Listed below are the volume per atom, maximum zone-centre phonon frequency without LO shift and formation energy of 16 crystals that contain lead, each computed at the MACE-MPA-0 level with MACE.

| crystal | structure | volume per atom (Å³) | max. phonon at Γ, no LO shift (cm⁻¹) | formation energy (eV/atom) |
|---|---|---|---|---|
| Cd2PbSeS2 | P3m1 | 30.135 | 229.3 | −0.52 |
| Ti2SnPbSe6 | P4/mmm | 24.425 | 221.4 | −0.57 |
| Hf3SnPb2O9 | P4/mmm | 14.326 | 745.6 | −2.67 |
| ZrTi2Pb3Se9 | P-3m1 | 27.086 | 276.3 | −0.69 |
| AgAuPb3 | C2 | 26.837 | 106.8 | 0.01 |
| ZrRuPb2O6 | I4mm | 13.848 | 741.9 | −1.85 |
| Ba2Ti3PbO9 | P4/mmm | 12.933 | 687.9 | −2.96 |
| TiSnPbC | Pmm2 | 21.543 | 485.0 | 0.83 |
| SnPb4Se5 | I4/mmm | 29.714 | 162.3 | −0.55 |
| SiPb2O4 | I4/mmm | 13.527 | 654.5 | −1.81 |
| NbSnPb2O6 | Fm-3m | 14.035 | 579.2 | −1.77 |
| HfRuPb2O6 | P4mm | 13.789 | 720.4 | −1.89 |
| Zr2SnPbO6 | P4/mmm | 14.782 | 736.1 | −2.48 |
| ZrTi2Pb3O9 | P4/mmm | 13.397 | 767.1 | −2.45 |
| SiGe2PbO8 | C2 | 16.762 | 983.3 | −1.81 |
| Li2SnPbO4 | P-6m2 | 14.559 | 574.4 | −1.58 |

In most cases, a larger volume per atom was accompanied by a higher formation energy. For Zr2SnPbO6 and SiPb2O4, the relation was reversed: Zr2SnPbO6 had the larger volume per atom (14.782 Å³, compared with 13.527 Å³), yet its formation energy (−2.48 eV/atom) was lower than that of SiPb2O4 (−1.81 eV/atom). Calculations of this kind do not show whether all of these crystals can be made, and some of them exist only on paper.